### Crystals with the rock-salt structure: bulk modulus and density

Calculated values of bulk modulus and density are reported here for 8 crystals with the rock-salt structure. All calculations used AFQMC as implemented in the unnamed code.

```
crystal  bulk modulus (GPa)  density (g/cm³)
PbTe                   45.4            8.256
MgTe                   52.8            4.852
PbS                    61.6            7.676
MgSe                   70.1            4.240
MgS                    82.8            2.683
CdS                    96.8            6.034
MgO                   159.7            3.589
BeO                   263.1            3.488
```

Bulk modulus and density tend to move in opposite directions here. Crystals with a higher bulk modulus mostly show a lower density. The tendency does not hold for CdS compared with MgSe. With bulk modulus values of 96.8 GPa and 70.1 GPa, their densities are 6.034 g/cm³ and 4.240 g/cm³, so the density of CdS is higher.